Listed below are 10 crystals of space group R3m that contain selenium together with their lattice parameter a, band gap and density. The values come from r2SCAN+D4 calculations performed in VASP 6.6.1. Of the quantities listed, the mean atomic mass is the one determined by the formula and not by the calculations. Calculations of this type leave open whether all of these crystals can be made, and a number of them exist only on paper.

```
crystal	a (Å)	band gap (eV)	mean atomic mass (u)	density (g/cm³)
Mg4CdSe2S3	4.1007	2.805	46.38	3.17
Be4CdSe2S3	3.6288	2.541	40.26	3.85
Ga2SeS	3.6685	1.705	62.62	4.51
InBiSe3	4.0532	1.074	112.14	6.79
Zn2Cd2Te3Se	4.3841	1.027	102.17	5.67
Sb2TeSeS	4.0701	0.837	96.43	5.73
Cd2TeSe	4.4744	0.654	107.85	5.65
ZnCd2HgSe2S2	4.1499	0.547	89.11	5.81
CdHgSeS	4.2518	0.188	106.01	6.48
GaSbTe2Se	4.0637	0.000	105.13	6.16
```

There is a general tendency for the band gap to decrease as the density increases, with some departures from it. InBiSe3 and Cd2TeSe run counter to this tendency. InBiSe3 has the higher density of the two, 6.79 g/cm³ against 5.65 g/cm³, but a larger band gap, 1.074 eV against 0.654 eV.